Each row is one of 9 sheets that contain germanium. The columns hold the electron affinity and ionisation energy. We calculated them in GPAW with HSE06@PBE. We did not relax the structures with the same method. That step was done with PBE+D3(BJ).

```
crystal            form  electron affinity (eV)  ionisation energy (eV)
GeS2       single layer                    3.77                     6.3
GeSnS4         2 layers                    5.41                     7.0
Ge2CO2         5 layers                    5.66                     8.5
GeSnSe2S2  single layer                    5.37                     6.3
GeP            2 layers                    3.89                     5.1
SiGe5P6    single layer                    3.64                     6.0
GeAsSe         2 layers                    3.66                     6.1
SiGe2P3        2 layers                    3.84                     5.3
Hg2GeO4    single layer                    4.07                     8.2
```

- Of all crystals here, Ge2CO2 has the highest ionisation energy: 8.5 eV. GeP has the lowest ionisation energy: 5.1 eV.
- Compare the electron affinity with the ionisation energy. On the whole, a larger electron affinity comes with a higher ionisation energy.
- The tendency does not always hold. For GeP the electron affinity is 3.89 eV, for GeAsSe it is 3.66 eV. The ionisation energy of GeP is 5.1 eV, which is lower than the 6.1 eV of GeAsSe.
- The 3 crystals that contain phosphorus have a mean ionisation energy of 5.5 eV. For the others the mean is 7.1 eV.